PBEsol calculations with the unnamed code were performed for 9 films that contain cadmium, and the resulting mean nearest-neighbour distance, band gap and surface energy are given in the table.

<table>
<tr><th>crystal</th><th>crystal structure</th><th>film</th><th>mean nearest-neighbour distance (Å)</th><th>band gap (eV)</th><th>surface energy (J/m²)</th></tr>
<tr><td>Cs4CdAsP(11-20)</td><td>R3m</td><td>6.2 Å</td><td>3.0211</td><td>0.53</td><td>0.166</td></tr>
<tr><td>CsCd4As3(11-20)</td><td>R-3m</td><td>6.7 Å</td><td>2.7752</td><td>0.00</td><td>0.425</td></tr>
<tr><td>MgCd3Te4(11-20)</td><td>R3m</td><td>6.9 Å</td><td>2.7590</td><td>1.71</td><td>0.314</td></tr>
<tr><td>Cd4HgTe4Se(100)</td><td>Imm2</td><td>9.1 Å</td><td>2.7022</td><td>1.22</td><td>0.243</td></tr>
<tr><td>Cd2SeS(100)</td><td>P4/nmm</td><td>4.0 Å</td><td>2.5317</td><td>0.80</td><td>0.448</td></tr>
<tr><td>MgCd5SeS5(10-10)</td><td>P31m</td><td>6.2 Å</td><td>2.4603</td><td>2.17</td><td>0.422</td></tr>
<tr><td>Ca3CdO4(110)</td><td>P4/mmm</td><td>11.9 Å</td><td>2.3277</td><td>1.89</td><td>0.699</td></tr>
<tr><td>Be4CdSe2S3(11-20)</td><td>R3m</td><td>7.2 Å</td><td>2.1087</td><td>2.74</td><td>0.404</td></tr>
<tr><td>ZnCdO2(010)</td><td>Pmn2_1</td><td>12.2 Å</td><td>1.9729</td><td>0.00</td><td>2.144</td></tr>
</table>

- A broad inverse correlation between surface energy and mean nearest-neighbour distance is observed, with a higher surface energy mostly going together with a smaller mean nearest-neighbour distance.
- An exception is provided by Cd2SeS(100) and Be4CdSe2S3(11-20): Cd2SeS(100) has the higher surface energy (0.448 J/m² against 0.404 J/m²), yet its mean nearest-neighbour distance is larger (2.5317 Å against 2.1087 Å).
- The surface energies range from 0.166 J/m² for Cs4CdAsP(11-20) to 2.144 J/m² for ZnCdO2(010).